Calculated band gaps of crystals of space group C2/m

We report the band gaps of 9 crystals of space group C2/m, calculated at the rSCAN level with VASP 6.6.1. Geometry relaxation had been carried out with r2SCAN before these calculations. Mean atomic masses follow directly from the chemical formulae and were not computed.

| crystal | band gap (eV) | mean atomic mass (u) |
|---|---|---|
| Ti6C5 | 0.00 | 31.6 |
| ZrPtSn2Se8 | 0.40 | 96.3 |
| GeSn4PbTe6 | 0.34 | 126.7 |
| LaScO3 | 3.41 | 46.4 |
| ZrPtSn2Te8 | 0.00 | 128.7 |
| Al5Ni | 0.00 | 32.3 |
| KHgSe | 0.90 | 106.2 |
| TiPtSn2Se8 | 0.22 | 92.7 |
| Ba2Nb2O7 | 4.77 | 52.0 |

Within this table, band gap gives little indication of mean atomic mass. On average, band gap is 0.24 eV for the 4 crystals that contain tin and 1.82 eV for the rest.